Calculated substitution energy and gap between filled and empty levels of copper-doped crystals that contain oxygen

Below are 9 copper-doped crystals that contain oxygen with their substitution energy and gap between filled and empty levels. All values are calculated, with r2SCAN in the unnamed code.

| crystal | crystal structure | defect | substitution energy (eV) | gap between filled and empty levels (eV) |
|---|---|---|---|---|
| GeO2 | Pbcn | Cu-doped, cell of 24 atoms | 5.41 | 0.000 |
| SrTiO3 | I4/mcm | Cu-doped, cell of 40 atoms | 10.11 | 0.000 |
| ScZnAlO4 | R3m | Cu-doped, −3% biaxial strain in the (0001) plane, cell of 28 atoms | 2.62 | 0.000 |
| Mg3ZnO4 | Pm-3m | Cu-doped, cell of 32 atoms | 5.02 | 0.820 |
| MgTa2O6 | P4_2/mnm | Cu-doped, cell of 36 atoms | 5.29 | 0.839 |
| Li2ZrTeO6 | R3 | Cu-doped, cell of 40 atoms | 3.52 | 1.314 |
| Ta2O5 | C2/c | Cu-doped, cell of 42 atoms | 13.18 | 0.097 |
| MgZnO2 | P3m1 | Cu-doped, cell of 32 atoms | 2.69 | 0.000 |
| Mg2Zn5O7 | R3m | Cu-doped, cell of 42 atoms | 2.58 | 0.349 |

In these data the gap between filled and empty levels shows no clear dependence on the substitution energy.